For 6 crystals that contain thulium, the table gives the volumes per atom obtained from PBE calculations in VASP. Unlike the other columns, the mean atomic mass comes from the formula rather than from the calculations.

```
crystal,structure,volume per atom (Å³),mean atomic mass (u)
TmCrB4,Pbam,9.53,44.0
Tm2Al3Co14,R-3m,12.82,65.5
Tm3Mn2Ni11C2,Cmmm,12.75,71.5
TmIn2Co9,P6_3/mmc,13.79,77.4
Tm6Ga16Ni7,Fm-3m,16.37,87.6
TmMgMnSn2,P4/nmm,24.16,97.1
```

In general, a higher mean atomic mass goes with a larger volume per atom in this table. The tendency does not hold for Tm3Mn2Ni11C2 and Tm2Al3Co14. Of the two, Tm3Mn2Ni11C2 has the higher mean atomic mass (71.5 u against 65.5 u), while its volume per atom is smaller: 12.75 Å³ against 12.82 Å³.